Each row below is one of 16 point defects in crystals that contain cadmium, with its maximum shift of a host atom, outward shift of the neighbours and defect formation energy as calculated by VASP using PBEsol.

| crystal | crystal structure | defect | max. shift of a host atom (Å) | mean outward shift of neighbours (Å) | defect formation energy (eV) |
|---|---|---|---|---|---|
| ZnCd5Te3Se3 | Cm | Se-on-Te antisite (next to 3 Cd and 1 Zn), cell of 36 atoms | 0.159 | −0.13 | −0.43 |
| Na2Cd3S4 | P-43m | Na vacancy (site 1 of 2), cell of 35 atoms | 0.109 | −0.05 | 2.22 |
| Cd2SeS | P-4m2 | S-on-Se antisite, +1.5% biaxial strain in the (001) plane, cell of 32 atoms | 0.086 | −0.09 | −0.11 |
| SrCd2SbP | P3m1 | Sr vacancy, cell of 29 atoms | 0.185 | −0.05 | 3.65 |
| Zn2CdHg3Te6 | P3m1 | Zn vacancy (site 2 of 2), cell of 35 atoms | 0.403 | −0.10 | 2.00 |
| Cd3HgTe4 | Pm | Hg-on-Cd antisite (site 2 of 3), cell of 32 atoms | 0.009 | 0.01 | 0.49 |
| Na2CdCl4 | Pbam | Na vacancy, cell of 27 atoms | 0.294 | 0.08 | 4.71 |
| ZnCdW2O8 | P2 | O vacancy (site 2 of 4), cell of 23 atoms | 0.769 | −0.20 | 4.90 |
| Mg2Cd3Ag3 | P-6m2 | Ag-on-Mg antisite (site 2 of 2), cell of 24 atoms | 0.041 | −0.01 | 0.41 |
| CdSnSb2 | P3m1 | Sb-on-Sn antisite, cell of 36 atoms | 0.103 | 0.06 | 0.66 |
| MgZn4Cd3O8 | P3m1 | Mg-on-Zn antisite (site 2 of 2), cell of 32 atoms | 0.016 | 0.00 | −2.47 |
| CaCdO2 | P4/mmm | O vacancy (next to 4 Ca and 2 Cd), cell of 31 atoms | 0.098 | 0.03 | 4.59 |
| Al2CdS4 | I-4 | Cd vacancy, cell of 34 atoms | 0.259 | −0.22 | 4.18 |
| CdHgPI | Pmm2 | P-on-I antisite, cell of 32 atoms | 0.728 | −0.54 | 2.90 |
| Cd3TeSeS | P3m1 | Te vacancy, cell of 23 atoms | 0.644 | −0.35 | 2.06 |
| ZnCd4Te5 | R3m | Cd vacancy (site 4 of 4), cell of 29 atoms | 0.312 | −0.28 | 2.32 |

There is a general trend in the table for the outward shift of the neighbours to be smaller where the maximum shift of a host atom is larger. An example that goes the other way: the maximum shift of a host atom of the Na vacancy in Na2CdCl4 (0.294 Å) is larger than that of the S-on-Se antisite in Cd2SeS (0.086 Å), and still the Na vacancy in Na2CdCl4 has a larger outward shift of the neighbours, 0.08 Å compared with −0.09 Å.

The defects are neutral, and their energies are for atoms exchanged with the pure elements.